This table brings together 12 crystals of three elements and their mean nearest-neighbour distance and density. The numbers come from SevenNet-l3i5 calculations run in SevenNet 0.13.0. Keep in mind that the mean atomic mass column is taken from the formula, not from the calculations.

| crystal | structure | mean nearest-neighbour distance (Å) | density (g/cm³) | mean atomic mass (u) |
|---|---|---|---|---|
| CsTmS2 | R-3m | 2.934 | 5.3 | 91.49 |
| YbPdBi | half-Heusler | 2.933 | 10.4 | 162.82 |
| KHgCl3 | cubic perovskite | 2.892 | 3.8 | 69.21 |
| In3Sb2As | P3m1 | 2.779 | 5.4 | 110.48 |
| ZrPbS | P4/nmm | 2.665 | 8.6 | 110.16 |
| CaAl2Si2 | P-3m1 | 2.625 | 2.4 | 30.04 |
| Si3Sn6Pb | Cm | 2.620 | 5.3 | 100.37 |
| YOF | P4/nmm | 2.343 | 5.0 | 41.30 |
| MnCoP | P-62m | 2.261 | 7.1 | 48.28 |
| Hf3Al3C5 | P6_3/mmc | 2.135 | 8.5 | 61.50 |
| CdSnO3 | C2/m | 2.080 | 6.5 | 55.82 |
| Cr2SiO4 | Fddd | 1.762 | 4.0 | 28.01 |

- As a rule of thumb, the mean atomic mass tends to be higher where the mean nearest-neighbour distance is larger. There are exceptions.
- Not all crystals follow this pattern. The mean nearest-neighbour distance is larger for CaAl2Si2 (2.625 Å) than for Hf3Al3C5 (2.135 Å), whereas the mean atomic mass of CaAl2Si2 (30.04 u) is lower than that of Hf3Al3C5 (61.50 u).
- Looking down the mean nearest-neighbour distance column, the largest value belongs to CsTmS2 (2.934 Å) and the smallest to Cr2SiO4 (1.762 Å).